## The maximum atomic spin moment and density of states near the Fermi level of films that contain titanium

For 12 films that contain titanium, the maximum atomic spin moment and density of states near the Fermi level were calculated with r2SCAN using the unnamed code, and the results are collected in the following table. Structural relaxation had already been done with PBEsol, and the calculations use those structures.

| crystal | crystal structure | film | max. spin moment of an atom (μB) | DOS within 0.2 eV of the Fermi level (states/eV per atom) |
|---|---|---|---|---|
| TiAu(110) | Pmma | 4.9 Å | 0.9 | 0.95 |
| Ti3Sn(110) | Fm-3m | 4.6 Å | 1.2 | 0.85 |
| Ti2Co3Rh3(111) | – | 8 Å, Rh at the surface | 1.4 | 0.78 |
| TiAlCo(001) | – | 8 Å, Ti at the surface | 1.1 | 0.75 |
| TiCr2S4(001) | C2/m | 15.8 Å | 2.7 | 0.57 |
| TiMnSb2(11-20) | – | 8 Å, Ti at the surface | 3.4 | 0.56 |
| ZrTiCoSi2(100) | I-4m2 | 5.6 Å | 1.2 | 0.49 |
| Zr2Ti2VN5(010) | Imm2 | 6.5 Å | 1.4 | 0.47 |
| TiVGe4(110) | F222 | 8.5 Å | 1.7 | 0.46 |
| Ti2Ru2SeO7(010) | – | 13 Å, Se at the surface | 1.1 | 0.38 |
| Ti2Nb2SeO7(100) | – | 13 Å, Se at the surface | 0.2 | 0.35 |
| Ti3CrN4(010) | C2/m | 7.4 Å | 2.1 | 0.33 |

Among these crystals, the largest maximum atomic spin moment belongs to TiMnSb2(11-20) (3.4 μB) and the smallest maximum atomic spin moment to Ti2Nb2SeO7(100) (0.2 μB). As far as this table shows, the maximum atomic spin moment cannot be told from the density of states near the Fermi level.